# Crystals that contain platinum: formation energy and minimum optical phonon frequency from calculation

We calculated the formation energy and minimum optical phonon frequency of 8 crystals that contain platinum using MACE-MPA-0 as implemented in MACE. The table below collects the values.

| crystal | structure | formation energy (eV/atom) | min. optical phonon at Γ (cm⁻¹) |
|---|---|---|---|
| Co3Pt3Mo2 | Pmmm | −0.06 | 81.2 |
| Fe2Ni2Pt | Cm | −0.07 | 103.5 |
| Mn2Ni5Pt | Cmmm | −0.19 | 127.6 |
| Ni4Pt3SiGe3 | P3m1 | −0.32 | 25.8 |
| Ni2Pt2IrSi4 | P3m1 | −0.33 | 29.0 |
| Pt3Ir5WMo7 | Pm | −0.34 | 68.7 |
| PtIrO4 | Cmmm | −0.77 | 64.7 |
| La2PtSnO6 | R-3 | −2.26 | −70.2 |

Broadly, the crystals with the higher minimum optical phonon frequencies were also those with the higher formation energies. One exception was Mn2Ni5Pt compared with Co3Pt3Mo2. Its minimum optical phonon frequency was higher, at 127.6 cm⁻¹ versus 81.2 cm⁻¹, but its formation energy, at −0.19 eV/atom, was lower than the −0.06 eV/atom of Co3Pt3Mo2. A similar departure appeared when Pt3Ir5WMo7 was set beside Ni4Pt3SiGe3. Although the minimum optical phonon frequency of Pt3Ir5WMo7 was higher, at 68.7 cm⁻¹ to 25.8 cm⁻¹, its formation energy was lower, at −0.34 eV/atom against −0.32 eV/atom.

Where the table listed a negative phonon frequency, it was recording an imaginary one. Any imaginary frequency meant that the structure, as arranged here, was not stable. Whether every one of these crystals could be made was not something the calculations could answer. Some were known only on paper.